### Computed values for films that contain zirconium: mean nearest-neighbour distance, surface energy and density of states near the Fermi level

The table lists the mean nearest-neighbour distance, surface energy and density of states near the Fermi level of 9 films that contain zirconium. The values were calculated with PBEsol in Quantum ESPRESSO 7.5.

| crystal | crystal structure | film | mean nearest-neighbour distance (Å) | surface energy (J/m²) | DOS within 0.2 eV of the Fermi level (states/eV per atom) |
|---|---|---|---|---|---|
| ZrHfCN(010) | P2_1/m | 9.7 Å | 2.19 | 3.4 | 0.379 |
| ZrNbP(001) | Pnma | 4.1 Å | 2.54 | 2.3 | 0.807 |
| ZrTiC2(010) | Pmmn | 6.8 Å | 2.18 | 1.8 | 0.190 |
| ZrNiSi2(100) | Pmn2_1 | 5.8 Å | 2.43 | 1.7 | 0.646 |
| ZrP2(010) | Pnma | 7.0 Å | 2.43 | 1.7 | 0.304 |
| ScZrCu2(110) | P4/mmm | 9.0 Å | 2.64 | 1.5 | 1.174 |
| Zr2CO(110) | P4/mmm | 9.2 Å | 2.23 | 1.5 | 0.402 |
| LiZr(100) | P4/nmm | 6.0 Å | 2.95 | 1.2 | 1.164 |
| ZrTiS2(110) | P4mm | 9.8 Å | 2.46 | 0.6 | 0.732 |

The table shows a tendency. The higher the density of states near the Fermi level, the larger the mean nearest-neighbour distance, in most cases. The tendency does not hold for Zr2CO(110) and ZrP2(010). The density of states near the Fermi level of Zr2CO(110) is higher: 0.402 states/eV per atom against 0.304 states/eV per atom. But its mean nearest-neighbour distance is smaller: 2.23 Å against 2.43 Å. Averaged over the 3 crystals that contain carbon, the density of states near the Fermi level is 0.324 states/eV per atom. Averaged over the others, it is 0.804 states/eV per atom. ScZrCu2(110) has the highest density of states near the Fermi level in the table (1.174 states/eV per atom). The lowest belongs to ZrTiC2(010) (0.190 states/eV per atom).